## Computed volume per atom and formation energy for crystals of space group P2

The table lists the volume per atom and formation energy of 10 crystals of space group P2, calculated with PBEsol in VASP.

| crystal | volume per atom (Å³) | formation energy (eV/atom) |
|---|---|---|
| HfSiGeSnSe8 | 23.000 | -0.3947 |
| ScCuW2O8 | 11.298 | -2.2878 |
| ZrHfTiGeO8 | 12.463 | -2.9700 |
| MgCuW2O8 | 10.823 | -2.0683 |
| ZnHgSe2 | 22.650 | -0.3147 |
| TiTaWSi6 | 13.795 | -0.5651 |
| Hg2TeSe | 27.738 | -0.1297 |
| Hf2TiMoO8 | 12.867 | -3.0004 |
| Ti4TaSiGe6 | 15.582 | -0.4379 |
| HgZnTe2 | 27.582 | -0.1673 |

Where the volume per atom was larger, the formation energy was usually higher too. Hf2TiMoO8 (volume per atom 12.867 Å³, formation energy -3.0004 eV/atom) and MgCuW2O8 (volume per atom 10.823 Å³, formation energy -2.0683 eV/atom) did not fit: the crystal with the larger volume per atom had the lower formation energy. For the 4 entries that contain oxygen, the mean formation energy came to -2.5816 eV/atom. For the others it came to -0.3349 eV/atom. These calculations did not show whether all of these crystals can be made, and some exist only on paper.